The formation energy, minimum optical phonon frequency, lattice parameter c and maximum zone-centre phonon frequency without LO shift of 16 crystals of the CdI2 type were calculated with MACE-MPA-0 in MACE 0.3.16, and the results are collected in the following table.

| crystal | formation energy (eV/atom) | min. optical phonon at Γ (cm⁻¹) | c (Å) | max. phonon at Γ, no LO shift (cm⁻¹) |
|---|---|---|---|---|
| Ta2C | -0.6381 | 114.0 | 4.893 | 574.21 |
| Nb2C | -0.5251 | 153.0 | 4.903 | 549.50 |
| Ti2N | -1.3390 | 188.3 | 4.800 | 496.00 |
| Hf2N | -1.2940 | 107.3 | 5.182 | 451.04 |
| Zr2N | -1.2423 | 129.2 | 5.226 | 450.79 |
| LiSi2 | 0.0402 | 168.6 | 4.617 | 426.83 |
| CaSi2 | -0.3770 | 175.1 | 4.867 | 387.58 |
| MgSi2 | 0.1047 | 127.2 | 4.821 | 384.30 |
| SrSi2 | -0.3738 | 158.6 | 5.051 | 361.19 |
| BaSi2 | -0.3450 | 131.7 | 5.251 | 346.17 |
| Al2Co | -0.2173 | 157.0 | 5.966 | 300.14 |
| Ni2Rh | 0.0581 | 107.9 | 6.218 | 261.12 |
| FeNi2 | -0.0239 | 112.0 | 6.210 | 259.80 |
| Co2Rh | 0.0757 | 97.1 | 6.247 | 247.17 |
| Co2Ir | 0.0806 | 96.1 | 6.203 | 235.96 |
| Ta2Nb | 0.2702 | -47.6 | 7.740 | 160.63 |

The formation energy is highest for Ta2Nb, at 0.2702 eV/atom, and lowest for Ti2N, at -1.3390 eV/atom. If we order the crystals by maximum zone-centre phonon frequency without LO shift, the formation energy mostly decreases along the list, so a higher maximum zone-centre phonon frequency without LO shift tends to come with a lower formation energy. MgSi2 and FeNi2 go against this tendency. MgSi2 has the higher maximum zone-centre phonon frequency without LO shift (384.30 cm⁻¹ against 259.80 cm⁻¹), yet its formation energy is higher: 0.1047 eV/atom against -0.0239 eV/atom. Once more the tendency fails for LiSi2 and SrSi2. Of the two, LiSi2 shows the higher maximum zone-centre phonon frequency without LO shift, 426.83 cm⁻¹ against 361.19 cm⁻¹, but LiSi2's formation energy of 0.0402 eV/atom is higher than the value of -0.3738 eV/atom obtained for SrSi2. No steady trend in the formation energy appears in the series Ti2N -1.3390 eV/atom, Zr2N -1.2423 eV/atom, Hf2N -1.2940 eV/atom, even though only one element descends its group of the periodic table. Among the crystals, 3 contain nitrogen. Their mean formation energy is -1.2918 eV/atom, against -0.1439 eV/atom for the others.

The table reports phonon frequencies, and the negative ones deserve a word of explanation. By convention they mark imaginary frequencies, which show that the structure would not remain stable in this form.